Calculated minimum direct gaps for crystals that contain aluminium

The table below covers 11 crystals that contain aluminium. Its columns give the minimum direct gaps. None of these values was measured. They come from revPBE calculations in SIESTA. We did not relax the structures with the same method. That step was done with PBE. The column for mean atomic mass needs no calculation. The formula gives it directly.

```json
[
  {"crystal": "LiAlO2", "structure": "R-3m", "mean atomic mass (u)": 16.5, "minimum direct gap (eV)": 6.4},
  {"crystal": "AlPO4", "structure": "P3_221", "mean atomic mass (u)": 20.3, "minimum direct gap (eV)": 5.9},
  {"crystal": "YAl3O6", "structure": "C2/m", "mean atomic mass (u)": 26.6, "minimum direct gap (eV)": 4.5},
  {"crystal": "YAlO3", "structure": "R-3c", "mean atomic mass (u)": 32.8, "minimum direct gap (eV)": 5.1},
  {"crystal": "SrHfAl2O6", "structure": "Imm2", "mean atomic mass (u)": 41.6, "minimum direct gap (eV)": 4.1},
  {"crystal": "Al2Ga3P5", "structure": "R3m", "mean atomic mass (u)": 41.8, "minimum direct gap (eV)": 1.9},
  {"crystal": "AlGa6InN8", "structure": "P-42m", "mean atomic mass (u)": 42.0, "minimum direct gap (eV)": 1.5},
  {"crystal": "Al4GaAs2P3", "structure": "Imm2", "mean atomic mass (u)": 42.0, "minimum direct gap (eV)": 1.6},
  {"crystal": "AlGaInN3", "structure": "Cm", "mean atomic mass (u)": 42.3, "minimum direct gap (eV)": 1.3},
  {"crystal": "La2LuAlO6", "structure": "P3m1", "mean atomic mass (u)": 57.6, "minimum direct gap (eV)": 2.6},
  {"crystal": "CaAl4PbTe8", "structure": "P422", "mean atomic mass (u)": 98.3, "minimum direct gap (eV)": 1.7}
]
```

In most cases a higher mean atomic mass goes with a smaller minimum direct gap. The tendency does not always hold. For La2LuAlO6 the mean atomic mass is 57.6 u, for AlGa6InN8 it is 42.0 u. The minimum direct gap of La2LuAlO6 is 2.6 eV, which is larger than the 1.5 eV of AlGa6InN8. CaAl4PbTe8 against AlGaInN3 breaks the tendency too. The mean atomic mass is 98.3 u for CaAl4PbTe8 and 42.3 u for AlGaInN3, so CaAl4PbTe8 has the higher mean atomic mass. Even so, CaAl4PbTe8 has the larger minimum direct gap, with 1.7 eV against 1.3 eV.